Calculations with r2SCAN, carried out in GPAW 26.7.0, gave the mean nearest-neighbour distance, density and band gap of 9 crystals that contain fluorine shown in the table. The mean atomic mass column was determined from the composition alone and did not depend on the calculations.

<table>
<tr><th>crystal</th><th>structure</th><th>mean nearest-neighbour distance (Å)</th><th>mean atomic mass (u)</th><th>density (g/cm³)</th><th>band gap (eV)</th></tr>
<tr><td>RbMgF3</td><td>cubic perovskite</td><td>2.20</td><td>33.4</td><td>4.13</td><td>8.30</td></tr>
<tr><td>NaHF2</td><td>R-3m</td><td>1.43</td><td>15.5</td><td>2.20</td><td>7.79</td></tr>
<tr><td>BeF2</td><td>fluorite</td><td>1.96</td><td>15.7</td><td>3.36</td><td>7.28</td></tr>
<tr><td>AlTlF4</td><td>P4/mmm</td><td>1.99</td><td>51.2</td><td>6.04</td><td>4.69</td></tr>
<tr><td>KBrF4</td><td>I4/mcm</td><td>2.06</td><td>32.5</td><td>3.07</td><td>3.71</td></tr>
<tr><td>AlCuF4</td><td>P-43m</td><td>1.76</td><td>27.8</td><td>3.36</td><td>0.84</td></tr>
<tr><td>K2IrF6</td><td>P-3m1</td><td>2.13</td><td>42.7</td><td>4.90</td><td>0.00</td></tr>
<tr><td>RbWAs2F</td><td>P4/mmm</td><td>2.53</td><td>87.6</td><td>6.78</td><td>0.00</td></tr>
<tr><td>Nb4TlO5F</td><td>P4/mmm</td><td>2.17</td><td>61.4</td><td>7.62</td><td>0.00</td></tr>
</table>

With 2.53 Å, RbWAs2F showed the largest mean nearest-neighbour distance of all entries. At the other end, the mean nearest-neighbour distance of NaHF2 was 1.43 Å. The mean nearest-neighbour distance tended to be larger where the mean atomic mass was higher, with some exceptions. An exception was AlTlF4, whose mean atomic mass of 51.2 u exceeded the 33.4 u of RbMgF3, while its mean nearest-neighbour distance of 1.99 Å was smaller than the 2.20 Å of RbMgF3. Although the mean atomic mass of NaHF2 (15.5 u) was close to that of BeF2 (15.7 u), the mean nearest-neighbour distance differed markedly, at 1.43 Å against 1.96 Å.